Listed are 15 crystals of three elements with their minimum direct gaps, as calculated with LAK in VASP 6.6.1. The calculations use structures relaxed with rev-vdW-DF2. The mean atomic mass column follows directly from each formula and was not calculated.

| crystal | minimum direct gap (eV) | mean atomic mass (u) |
|---|---|---|
| Sn2SeS (P2_1/m) | 1.350 | 87 |
| ZnPbSe2 (P-6m2) | 0.522 | 108 |
| MgSnO2 (P4mm) | 2.059 | 44 |
| GePbO2 (P4/nmm) | 2.083 | 78 |
| MgGeO2 (P4mm) | 2.471 | 32 |
| Sc2Ge2Se5 (P-3m1) | 1.162 | 70 |
| Pb2SeS (P4/nmm) | 0.968 | 131 |
| LiAlO2 (P4mm) | 2.170 | 16 |
| Sc2Ge2S5 (P-3m1) | 1.331 | 44 |
| HfPtS4 (P2/m) | 1.387 | 84 |
| GePb3O4 (Cm) | 1.974 | 95 |
| PtSn3Se8 (C2/m) | 0.927 | 99 |
| PdPtS4 (P2_1/c) | 1.274 | 72 |
| MgPbO2 (P4mm) | 2.041 | 66 |
| ZnSnSe2 (P-6m2) | 1.520 | 86 |

Of the crystals listed, MgGeO2 has the largest minimum direct gap (2.471 eV) and ZnPbSe2 the smallest minimum direct gap (0.522 eV). Crystals with a higher mean atomic mass mostly have a smaller minimum direct gap. The trend does not hold for GePb3O4 and Sc2Ge2Se5. With 95 u against 70 u, the mean atomic mass of GePb3O4 is higher, while its minimum direct gap, 1.974 eV against 1.162 eV, is larger. Replacing one element by the next in its group lowers the minimum direct gap each time: MgGeO2 2.471 eV, MgSnO2 2.059 eV, MgPbO2 2.041 eV.